The table lists the minimum direct gap, surface energy, mean nearest-neighbour distance and electron affinity of 10 films with (010) faces, calculated with r2SCAN in the unnamed plane-wave code.

| crystal | crystal structure | film | minimum direct gap (eV) | surface energy (J/m²) | mean nearest-neighbour distance (Å) | electron affinity (eV) |
|---|---|---|---|---|---|---|
| AlGaO3(010) | Cc | 5.6 Å | 3.77 | 1.198 | 1.7136 | 3.595 |
| SrS3(010) | Aea2 | 8.1 Å | 1.77 | 0.312 | 2.2998 | 3.417 |
| AlBN2(010) | Pmc2_1 | 5.0 Å | 3.32 | 1.761 | 1.5752 | 3.643 |
| InCdAgSe3(010) | Cm | 4.3 Å | 1.78 | 0.292 | 2.5480 | 3.880 |
| NbGaO4(010) | Cmmm | 13.4 Å | 2.32 | 0.382 | 1.9402 | 5.189 |
| AlGaIn2P4(010) | Cm | 8.0 Å | 1.96 | 0.801 | 2.3895 | 3.978 |
| MgWO4(010) | P2/c | 11.5 Å | 4.01 | 0.656 | 1.8556 | 3.297 |
| AlGa3PN3(010) | Cm | 6.7 Å | 2.03 | 0.921 | 1.9170 | 3.518 |
| Al2Ga2AsP3(010) | Cm | 5.9 Å | 0.73 | 0.981 | 2.3487 | 4.969 |
| Na2HfZnO4(010) | C2/m | 7.8 Å | 2.23 | 1.677 | 2.0756 | 2.170 |

The data show a general trend of mean nearest-neighbour distance falling with increasing minimum direct gap. InCdAgSe3(010) deviates from this trend: its minimum direct gap (1.78 eV) exceeds that of Al2Ga2AsP3(010) (0.73 eV), yet its mean nearest-neighbour distance (2.5480 Å) is larger than that of Al2Ga2AsP3(010) (2.3487 Å). The mean nearest-neighbour distance ranges from 1.5752 Å for AlBN2(010) to 2.5480 Å for InCdAgSe3(010).